Mean nearest-neighbour distance and density for a set of crystals that contain cerium

The mean nearest-neighbour distance and density of 18 crystals that contain cerium were obtained from PBEsol calculations run in the unnamed code, and the results are tabulated here. The column of mean atomic mass was derived from the formulas alone.

| crystal | mean atomic mass (u) | mean nearest-neighbour distance (Å) | density (g/cm³) |
|---|---|---|---|
| CeYCu2Se4 (C2/m) | 84.00 | 2.4884 | 6.0 |
| CeHgPd (P-62m) | 149.04 | 2.8817 | 11.4 |
| CeBC (I4mm) | 54.31 | 1.7628 | 5.9 |
| CeGaNi2P (I4mm) | 71.64 | 2.4211 | 7.9 |
| CeYNi6B4 (P6/mmm) | 52.04 | 2.2256 | 7.9 |
| CeMn2Ge2 (I4/mmm) | 79.05 | 2.5323 | 7.9 |
| Ce2ZrO6 (P-3m1) | 51.94 | 2.2422 | 7.0 |
| LaCeCu2Sn2 (P-6m2) | 107.26 | 2.8068 | 7.7 |
| Cs3CeF6 (Fm-3m) | 65.28 | 2.5811 | 4.2 |
| CeO2 (rutile) | 57.37 | 2.2462 | 6.2 |
| Ce2NbVO8 (I-4) | 46.01 | 1.9106 | 6.0 |
| Ce3HfO8 (P4/mmm) | 60.57 | 2.2851 | 8.1 |
| CeTl3F6 (Fm-3m) | 86.72 | 2.5014 | 6.4 |
| Ce2AsN (R-3m) | 92.29 | 2.6311 | 7.7 |
| CeCu2SiGe (I4mm) | 73.59 | 2.5164 | 7.5 |
| CeCdPd (P-62m) | 119.65 | 2.8677 | 9.1 |
| LaCe7 (Fm-3m) | 139.97 | 3.2701 | 9.4 |
| CeCrAsS (P4/nmm) | 74.77 | 2.6141 | 6.5 |

Crystals with a higher mean atomic mass mostly had a larger mean nearest-neighbour distance as well. CeYCu2Se4 and Cs3CeF6 went against this. With a mean atomic mass of 84.00 u, CeYCu2Se4 exceeded Cs3CeF6, at 65.28 u, yet the mean nearest-neighbour distance of CeYCu2Se4 was 2.4884 Å and thus smaller than the 2.5811 Å of Cs3CeF6. Another exception concerned CeTl3F6 and CeCrAsS. Although CeTl3F6 had the higher mean atomic mass, at 86.72 u against 74.77 u, its mean nearest-neighbour distance was smaller, at 2.5014 Å against 2.6141 Å for CeCrAsS.